The table lists Fermi velocity, density and volume per atom for 11 crystals that contain zirconium, calculated with MS0 in VASP 6.6.1.

```
crystal    structure  mean Fermi velocity (×10⁵ m/s)  density (g/cm³)  volume per atom (Å³)
ZrO        rock salt                             7.8            7.414                12.007
LuZrN2          R-3m                             8.5            9.735                12.546
YZrN2           R-3m                             8.4            6.578                13.135
LaZrN2          R-3m                             7.5            7.382                14.517
ZrS        NiAs type                             4.2            5.789                17.683
ZrS           P4/nmm                             5.0            5.671                18.051
ZrS      zinc blende                             3.6            4.321                23.691
CaZrPI           R3m                             1.7            4.640                25.872
SrZrPI           R3m                             1.6            5.031                27.786
BaZrPI           R3m                             1.7            5.423                29.584
ZrPbPI           R3m                             2.5            6.242                30.345
```

The volume per atom ranges from 12.007 Å³ for ZrO to 30.345 Å³ for ZrPbPI. As a rule, though not without exceptions, the Fermi velocity is lower for crystals whose volume per atom is larger. The comparison of ZrPbPI with SrZrPI runs against the tendency: the volume per atom of ZrPbPI is larger (30.345 Å³ against 27.786 Å³), whereas its Fermi velocity is higher (2.5 ×10⁵ m/s against 1.6 ×10⁵ m/s). The series CaZrPI 25.872 Å³, SrZrPI 27.786 Å³, BaZrPI 29.584 Å³ differs in a single element, taken from successive rows of one group, and its volume per atom grows with every step.